# Change in volume per atom, distance to the site's neighbours and substitution energy computed for point defects in crystals that contain selenium

For 14 point defects in crystals that contain selenium, the change in volume per atom, distance to the site's neighbours and substitution energy given below were obtained from PET-OMat-S calculations performed with UPET 0.3.1.

```
crystal	crystal structure	defect	change in volume (%)	mean distance to neighbours (Å)	substitution energy (eV)
Mg2Zn4Se3S3	P3m1	Al-doped, cell of 36 atoms	0.05	2.3589	0.32
ZnCd2HgSe4	Cm	Al-doped, cell of 32 atoms	-1.15	2.4633	-1.12
Cd2SeS	R3m	P-doped, cell of 28 atoms	-0.56	2.4976	1.81
Cd2TeSe	P-4m2	V-doped, cell of 32 atoms	-0.99	2.6028	1.14
MgCr5Se8	F-43m	Cl-doped, cell of 28 atoms	0.39	2.6201	-0.41
Ga2Ag2TeSe3	Fmm2	Mg-doped, cell of 32 atoms	0.36	2.6426	-0.92
Cd3TeSeS	P3m1	In-doped, cell of 36 atoms	0.60	2.6999	0.54
Cu3PSe4	Pmn2_1	Hg-doped, cell of 32 atoms	2.79	2.7082	0.55
Mg2Cd3Te3Se2	Cm	Bi-doped, cell of 30 atoms	0.79	2.8417	1.88
PdSe2	Pa-3	In-doped, cell of 24 atoms	3.66	2.8505	0.28
MgCdSeS	R3m	Br-doped, cell of 28 atoms	2.49	2.8910	0.43
CdHg2Se2S	Cmc2_1	Cl-doped, cell of 36 atoms	1.56	2.9404	-0.86
Hg2SeS	P3m1	Cl-doped, cell of 36 atoms	0.61	2.9722	-0.83
EuY2Se4	I-42d	Ca-doped, cell of 28 atoms	0.53	3.1060	-0.02
```

For most of the crystals, a larger change in volume per atom goes together with a larger distance to the site's neighbours. Not all crystals follow this pattern. The change in volume per atom is larger for Hg-doped Cu3PSe4 (2.79 %) than for Ca-doped EuY2Se4 (0.53 %), whereas the distance to the site's neighbours of Hg-doped Cu3PSe4 (2.7082 Å) is smaller than that of Ca-doped EuY2Se4 (3.1060 Å). The change in volume per atom is largest for In-doped PdSe2 (3.66 %) and smallest for Al-doped ZnCd2HgSe4 (-1.15 %).

The defects considered are in the neutral charge state. Their energies are given for atoms exchanged with the pure elements.